## Maximum atomic spin moments across crystals of space group R3c

Below are 13 crystals of space group R3c with their maximum atomic spin moments, calculated with PBEsol using GPAW 26.7.0. No calculation was needed for the mean atomic mass. It is fixed by each formula.

| crystal | mean atomic mass (u) | max. spin moment of an atom (μB) |
|---|---|---|
| NiSbO3 | 45.69 | 1.40 |
| VMnO3 | 30.78 | 3.88 |
| MnPbO3 | 62.03 | 2.77 |
| MnGeO3 | 35.11 | 4.33 |
| MnBiO3 | 62.38 | 3.58 |
| VInO3 | 42.75 | 1.74 |
| CrNiO3 | 31.74 | 2.24 |
| CrSnO3 | 43.74 | 2.34 |
| FeSbSe3 | 82.90 | 2.65 |
| ZrMnO3 | 38.83 | 4.29 |
| LiVF3 | 22.98 | 2.57 |
| TiVO3 | 29.36 | 1.63 |
| HfMnO3 | 56.29 | 4.31 |

By maximum atomic spin moment, MnGeO3 comes out on top with 4.33 μB and NiSbO3 at the bottom with 1.40 μB. The maximum atomic spin moment and the mean atomic mass show no clear relation in this table. The 6 crystals that contain manganese have a mean maximum atomic spin moment of 3.86 μB, the rest one of 2.08 μB.